Below, the effective electron mass, effective hole mass and band gap of 11 crystals of space group Pm that contain tellurium are shown. These values were obtained from PBEsol calculations in VASP.

| crystal | electron mass (mₑ) | hole mass (mₑ) | band gap (eV) |
|---|---|---|---|
| Zn3Cd3Te4Se2 | 0.059 | 0.14 | 0.331 |
| Zn3CdTe2Se2 | 0.075 | 0.17 | 0.556 |
| Zn2Pb2Te3S | 0.118 | 0.35 | 0.328 |
| Mg3ZnCdTe5 | 0.128 | 0.33 | 1.412 |
| GePbTe2 | 0.160 | 0.17 | 0.577 |
| Mg6TeSe3S2 | 0.204 | 0.53 | 1.702 |
| AgAu3Hg4Te4I4 | 0.214 | 0.25 | 0.434 |
| Mg7CdTe2Se2S4 | 0.214 | 0.51 | 1.557 |
| Mg4TeSeS2 | 0.229 | 0.55 | 1.703 |
| La8Te3Se3N4 | 0.693 | 0.82 | 0.665 |
| CdPbTeSO6 | 1.028 | 1.24 | 2.173 |

Of all entries, the effective electron mass of CdPbTeSO6 is largest (1.028 mₑ). That of Zn3Cd3Te4Se2 is smallest (0.059 mₑ). When the crystals are compared, a larger effective electron mass is usually matched by a larger effective hole mass. One exception is GePbTe2 compared with Zn2Pb2Te3S: GePbTe2 has the larger effective electron mass of the two (0.160 mₑ against 0.118 mₑ), yet its effective hole mass is smaller (0.17 mₑ against 0.35 mₑ). A mean effective electron mass of 0.095 mₑ is obtained for the 4 crystals that contain zinc. The remaining crystals give 0.392 mₑ.

Band gaps calculated with PBEsol are usually smaller than measured ones.